Calculated mean nearest-neighbour distance and surface energy of films with (010) faces

The table below gives the mean nearest-neighbour distance and surface energy of 9 films with (010) faces, calculated with PET-OMAD-S in UPET.

```
crystal             crystal structure    film  mean nearest-neighbour distance (Å)  surface energy (J/m²)
Pb4Te2SeS(010)                   C2/m   4.4 Å                                2.832                  0.251
ZrSi(010)                        Pnma   7.5 Å                                2.546                  1.985
HfTi3N4(010)                     C2/m   7.6 Å                                2.026                  2.944
HfTiN2(010)                      C2/m   9.3 Å                                2.079                  2.805
ReSb4(010)                        P-1  12.9 Å                                2.621                  0.607
SiGeO4(010)                        Pc   5.1 Å                                1.652                  0.679
Ge3Sn3Te3SeS2(010)                 Cm   6.2 Å                                2.593                  0.464
RbK2Cl3(010)                     Immm  12.7 Å                                3.133                  0.115
HfTa2V2C5(010)                   Immm   4.4 Å                                2.062                  1.641
```

The surface energy and the mean nearest-neighbour distance tend to move in opposite directions: crystals with a higher surface energy mostly show a smaller mean nearest-neighbour distance. For HfTiN2(010) and SiGeO4(010) the tendency is reversed. The surface energy is 2.805 J/m² for HfTiN2(010) and 0.679 J/m² for SiGeO4(010), while the mean nearest-neighbour distance is 2.079 Å and 1.652 Å, so that the mean nearest-neighbour distance of HfTiN2(010) is larger despite its higher surface energy.